Calculated shear modulus and lattice parameter a of crystals of space group Pmmm that contain platinum

This table collects the shear modulus and lattice parameter a of 11 crystals of space group Pmmm that contain platinum. The values come from PBEsol calculations carried out in the unnamed plane-wave code.

```
crystal      shear modulus (GPa)   a (Å)
Nb3AgPtW3                     60  3.4216
TiPtSi2                       43  3.4889
Al4NiPt2Ru                    65  3.1107
AgPtW3Mo3                    120  3.9480
Ta3AgPtW3                     76  3.4420
Ag3Pt                         44  2.8154
ZnAgPt2                       49  2.8234
VNiPt                        116  2.6564
Al4NiPtIrRu                   92  3.0219
VPdPt                        112  2.7028
Zn2NiPt                       71  2.7775
```

Of all entries, AgPtW3Mo3 has the largest lattice parameter a, at 3.9480 Å. VNiPt has the smallest, at 2.6564 Å. Sorting by lattice parameter a gives no consistent order in shear modulus.